The density and mean nearest-neighbour distance given below for 11 crystals of space group P4/mmm were obtained from MACE-MPA-0 calculations performed with MACE 0.3.16. Unlike the other columns, the mean atomic mass is obtained from the formula alone and not from the calculations.

| crystal | mean atomic mass (u) | density (g/cm³) | mean nearest-neighbour distance (Å) |
|---|---|---|---|
| CdPb | 159.81 | 9.555 | 3.3599 |
| InSb | 118.29 | 7.014 | 3.2502 |
| Cs2BaPbCl6 | 82.30 | 3.316 | 3.1513 |
| Pt3Ir | 194.37 | 21.065 | 2.7566 |
| NbZn2Fe | 69.88 | 7.906 | 2.6552 |
| TiPdSi2 | 52.61 | 6.254 | 2.6505 |
| TiMo | 71.91 | 7.484 | 2.6274 |
| Fe2Si5 | 36.02 | 4.504 | 2.3532 |
| Sc2MnAlC | 36.77 | 3.958 | 2.2459 |
| ScTaPb2O6 | 73.63 | 8.828 | 2.1646 |
| YbNb2O6 | 50.54 | 6.140 | 2.0467 |

CdPb shows the largest mean nearest-neighbour distance of all entries, 3.3599 Å. At the other end of the range lies YbNb2O6, with 2.0467 Å. In most cases, a crystal whose mean nearest-neighbour distance is larger also has a mean atomic mass that is higher. TiPdSi2 and ScTaPb2O6 depart from this trend: TiPdSi2 has the larger mean nearest-neighbour distance (2.6505 Å against 2.1646 Å), yet its mean atomic mass is lower (52.61 u against 73.63 u). These results do not establish that every crystal considered can be produced, and a number of them remain purely hypothetical.